Below you find the minimum optical phonon frequency and volume per atom of 11 crystals of space group I-4 that contain sulfur. None of these values were measured. They were calculated with PET-OMat-S in UPET 0.3.1.

| crystal | min. optical phonon at Γ (cm⁻¹) | volume per atom (Å³) |
|---|---|---|
| VZnCu2S4 | 73 | 18.79 |
| Li2InBS4 | 108 | 19.10 |
| TiZnCu2S4 | 73 | 19.25 |
| HfZnCu2S4 | 64 | 20.11 |
| ZrZnCu2S4 | 68 | 20.24 |
| InAu2BS4 | −31 | 20.27 |
| Cu2ZnSnS4 | 72 | 20.34 |
| BeAu2SnS4 | −37 | 21.28 |
| AlGaAu2S4 | −33 | 21.54 |
| In2CuAgS4 | 42 | 23.40 |
| In2HgS4 | 48 | 27.15 |

The minimum optical phonon frequency and the volume per atom tend to move in opposite directions. Where the minimum optical phonon frequency is higher, the volume per atom is usually smaller. A few crystals may not follow this. The trend has exceptions, and In2HgS4 and BeAu2SnS4 are one example. In2HgS4 has a higher minimum optical phonon frequency than BeAu2SnS4 (48 cm⁻¹ versus −37 cm⁻¹). Still, the volume per atom of In2HgS4 is larger (27.15 Å³ versus 21.28 Å³).

Here is a simple rule for reading this table. Each negative frequency is really an imaginary one. Imaginary frequencies tell us that the structure is unstable in this form.